## Films that contain niobium: surface energy, density of states near the Fermi level and mean nearest-neighbour distance

We start with a table of 7 films that contain niobium. Its columns show the surface energy, density of states near the Fermi level and mean nearest-neighbour distance, each calculated with VASP at the PBEsol level.

```
crystal        crystal structure    film  surface energy (J/m²)  DOS within 0.2 eV of the Fermi level (states/eV per atom)  mean nearest-neighbour distance (Å)
NbWMo(11-20)                P3m1  11.2 Å                  3.077                                                      0.707                                 2.68
Nb2AsP(100)                 Imm2   5.0 Å                  2.691                                                      0.801                                 2.47
NbAlNi2(110)             Heusler   8.4 Å                  2.179                                                      0.799                                 2.46
NbMo(010)                   Cmmm  11.4 Å                  2.723                                                      0.833                                 2.72
Hf2NbN3(001)                Cmcm   4.5 Å                  1.579                                                      0.473                                 2.16
TaNbCN(100)                 Pmm2   7.8 Å                  2.966                                                      0.486                                 2.12
NbReSi(10-10)              P-62m  11.8 Å                  2.871                                                      0.514                                 2.51
```

The density of states near the Fermi level and the mean nearest-neighbour distance tend to rise together in this table, although not without exception. Compared with NbWMo(11-20), Nb2AsP(100) has the higher density of states near the Fermi level (0.801 states/eV per atom against 0.707 states/eV per atom), yet its mean nearest-neighbour distance of 2.47 Å is smaller than the 2.68 Å of NbWMo(11-20). The density of states near the Fermi level ranges from 0.473 states/eV per atom for Hf2NbN3(001) up to 0.833 states/eV per atom for NbMo(010).